## The mean nearest-neighbour distance and band gap of crystals that contain zirconium from calculation

The following table gives 9 crystals that contain zirconium together with their mean nearest-neighbour distance and band gap, as obtained from PBE calculations run in the unnamed code. The mean atomic mass in the table is not a calculated result. It follows directly from the chemical formula.

```
crystal       structure  mean atomic mass (u)  mean nearest-neighbour distance (Å)  band gap (eV)
BaSr2Zr2SnO9       Cmmm                  50.5                                 2.25           3.69
BaSrZr2O6        P4/mmm                  50.3                                 2.26           3.25
ZrHfTi2O8          Amm2                  41.1                                 1.99           2.40
Zr2Si3C5           P3m1                  32.7                                 1.97           0.79
ZrTiS4             Pmmn                  44.6                                 2.42           0.59
ZrWAs2O2             Cm                  76.2                                 2.15           0.00
Zr2NbW3N6          P3m1                  75.9                                 2.19           0.00
LuZrAu4            C2/m                 175.7                                 2.94           0.00
Zr2Ta2Si3Ge          Pm                  87.7                                 2.65           0.00
```

- Crystals with a larger band gap tend to have a lower mean atomic mass, although the trend is not strict.
- BaSr2Zr2SnO9 and Zr2Si3C5 are an example that does not fit. Although the band gap of BaSr2Zr2SnO9 is larger (3.69 eV, versus 0.79 eV for Zr2Si3C5), its mean atomic mass is higher (50.5 u, versus 32.7 u).
- The 4 crystals that contain oxygen have a mean band gap of 2.33 eV, while the rest average 0.28 eV.